**Minimum direct gap, lattice parameter c, formation energy and mean nearest-neighbour distance in a set of crystals with the wurtzite structure**

Here we have 8 crystals with the wurtzite structure, and for each of them the minimum direct gap, lattice parameter c, formation energy and mean nearest-neighbour distance as calculated with LDA. The calculations were run in CP2K.

| crystal | minimum direct gap (eV) | c (Å) | formation energy (eV/atom) | mean nearest-neighbour distance (Å) |
|---|---|---|---|---|
| SiSn | 0.31 | 6.88 | 0.152 | 2.5572 |
| AlSb | 1.05 | 7.09 | -0.190 | 2.6386 |
| InP | 0.57 | 6.77 | -0.215 | 2.5266 |
| GaN | 1.97 | 5.17 | -0.808 | 1.9373 |
| MgSe | 2.36 | 6.81 | -1.176 | 2.5626 |
| MgS | 3.07 | 6.43 | -1.442 | 2.4406 |
| BN | 8.32 | 4.18 | -1.624 | 1.5493 |
| AlN | 4.58 | 4.94 | -1.785 | 1.8721 |

On the whole, crystals with a larger minimum direct gap have a lower formation energy, though there are exceptions. One exception is AlSb compared with InP. Although the minimum direct gap of AlSb is larger, at 1.05 eV against 0.57 eV, its formation energy of -0.190 eV/atom is higher than the -0.215 eV/atom of InP.